Calculated values of the band gaps are presented for 11 crystals that contain arsenic. The calculations were carried out with PySCF at the PBE level. All structures had been optimised with PBEsol before the present calculations. The mean atomic mass is not a calculated quantity but follows directly from the chemical formula.

```
crystal,structure,mean atomic mass (u),band gap (eV)
B2SbAs,R3m,54.6,0.714
Ga2SbAs,P-4m2,84.0,0.000
B6As,R-3m,20.0,2.745
AlInAs2,R3m,72.9,0.598
Zn6AsP2Br3,P2,64.1,0.464
In4As3P,P-43m,89.4,0.000
Al2SbAs,Pmn2_1,62.7,0.914
In6SbAs4P,P3m1,95.1,0.000
Eu2CuAgAs2,P-6m2,104.2,0.000
Al6SbAs2P3,C2,43.9,1.010
Al8BiAs7,Pmm2,59.3,0.695
```

The mean atomic mass and the band gap broadly move in opposite directions: where the former is higher, the latter is usually smaller. AlInAs2 and Zn6AsP2Br3 run counter to this tendency. The mean atomic mass of AlInAs2 (72.9 u) exceeds that of Zn6AsP2Br3 (64.1 u), whereas the band gap of AlInAs2 (0.598 eV) is larger than that of Zn6AsP2Br3 (0.464 eV).